This table holds the volume per atom and density that I calculated for 15 crystals of space group Cmmm. The calculations were done with WC in SIESTA. The mean atomic mass is given by the formula and was not part of the calculations.

```
crystal     volume per atom (Å³)  density (g/cm³)  mean atomic mass (u)
CaBrCl                     30.44            2.826                    52
InTl2Cl3                   26.53            6.572                   105
SrCd2S3                    25.33            4.465                    68
ZrTiSe4                    24.01            5.244                    76
Al3In                      18.77            4.330                    49
TaNbAl6                    15.68            5.766                    54
TiSi                       14.29            4.414                    38
BaSrZr2O6                  14.28            5.856                    50
Zr2TiPb3O9                 13.67            8.063                    66
ZrHfCo4Si4                 13.18            7.782                    62
Mg2ZnSnO4                  11.53            5.342                    37
NbRuO4                     11.11            6.424                    43
Ta5WC6                     10.88           14.756                    97
ZrNb5N6                    10.86            8.156                    53
RuWO4                      10.81            8.935                    58
```

As a rule, the volume per atom is smaller where the density is higher, though not in every case. InTl2Cl3 and TiSi are an exception. InTl2Cl3 has the higher density (6.572 g/cm³ against 4.414 g/cm³). Yet its volume per atom is larger, at 26.53 Å³ against 14.29 Å³. InTl2Cl3 has the larger volume per atom but is still denser than TiSi. The reason is the mass: its atoms weigh 105 u on average, against 38 u for TiSi, and density is mean atomic mass divided by volume per atom. Another exception concerns Zr2TiPb3O9 and NbRuO4: Zr2TiPb3O9 has the higher density (8.063 g/cm³ against 6.424 g/cm³), yet its volume per atom is larger than that of NbRuO4 (13.67 Å³ against 11.11 Å³). I find Zr2TiPb3O9 denser than NbRuO4 despite its larger volume per atom. The mean atomic mass explains it: 66 u against 43 u. Density is mean atomic mass over volume per atom, so the heavier atoms of Zr2TiPb3O9 more than make up for the extra space. The largest value of volume per atom in this set, 30.44 Å³, is that of CaBrCl. The smallest, 10.81 Å³, is that of RuWO4. Among the entries, 5 crystals contain oxygen. Their mean volume per atom comes to 12.28 Å³, while the remaining crystals give 19.00 Å³. With densities of 5.244 g/cm³ and 5.342 g/cm³, ZrTiSe4 and Mg2ZnSnO4 are nearly alike in this respect, but not in volume per atom, which is 24.01 Å³ and 11.53 Å³.